We calculated the density and formation energy of 17 crystals that contain antimony with PBEsol, using CP2K 2026.2, and collected the results in the table below.

```
crystal      structure  density (g/cm³)  formation energy (eV/atom)
AuSbSe2           P3m1             6.83                      0.1093
PbSb            P4/mmm             8.47                      0.1021
Sb4Te3S3            Cm             5.74                      0.0510
B3SbP2          Cmc2_1             4.37                     -0.0591
AlIn4Sb5           R3m             5.28                     -0.0707
In3SbAsP            Cm             5.31                     -0.1308
Bi2SbSe3         P-3m1             7.82                     -0.1499
Al2Ga2Sb3P        Amm2             4.48                     -0.1551
HgSbSe2           R-3m             7.84                     -0.1554
GaIn2SbAs2        Imm2             5.46                     -0.1687
GeSb2S4          I-4m2             4.56                     -0.1936
ScIrSb           P-62m            10.42                     -0.6323
Ba2Ag2BiSb       P-6m2             7.00                     -0.6815
AgSbO3           Fd-3m             6.45                     -0.7944
PbSbClO2          Cmcm             6.81                     -1.3055
Si2Sb3AsO14         P3             4.11                     -1.3434
VSbO4           P4/nbm             5.41                     -1.8463
```

Of all the crystals listed, AuSbSe2 has the highest formation energy at 0.1093 eV/atom, while VSbO4 has the lowest at -1.8463 eV/atom. The formation energy and the density appear unrelated in this table, at least in any clear way. For Al2Ga2Sb3P the formation energy is -0.1551 eV/atom and for HgSbSe2 it is -0.1554 eV/atom, which is nearly the same. The densities differ clearly, though, at 4.48 g/cm³ and 7.84 g/cm³. The 4 crystals that contain oxygen have a mean formation energy of -1.3224 eV/atom, compared with -0.1642 eV/atom for the others.